### Computed mean nearest-neighbour distance and density for crystals of space group Fmmm

Listed below are the mean nearest-neighbour distance and density of 7 crystals of space group Fmmm, as calculated with EAM using LAMMPS 22 Jul 2025. Unlike the other columns, the mean atomic mass is not obtained from the calculations but from the formula of each crystal.

| crystal | mean nearest-neighbour distance (Å) | mean atomic mass (u) | density (g/cm³) |
|---|---|---|---|
| ZrW6 | 2.73 | 171 | 17.167 |
| Fe2Co3Pd3 | 2.62 | 76 | 9.818 |
| Fe4Ni | 2.44 | 56 | 8.176 |
| Fe2Co3Pt3 | 2.58 | 109 | 14.680 |
| FeCo7 | 2.51 | 59 | 8.685 |
| FeMo2 | 2.59 | 83 | 9.521 |
| Fe2Co3Ni3 | 2.51 | 58 | 8.627 |

The mean nearest-neighbour distance ranges from 2.44 Å for Fe4Ni to 2.73 Å for ZrW6. Where the density is higher, the mean nearest-neighbour distance is mostly larger too. An exception to this trend is Fe2Co3Pt3: its density is higher than that of Fe2Co3Pd3 (14.680 g/cm³ vs 9.818 g/cm³), yet its mean nearest-neighbour distance is smaller (2.58 Å vs 2.62 Å). Descending the group in the series Fe2Co3Ni3 2.51 Å, Fe2Co3Pd3 2.62 Å, Fe2Co3Pt3 2.58 Å does not change the mean nearest-neighbour distance in a consistent direction.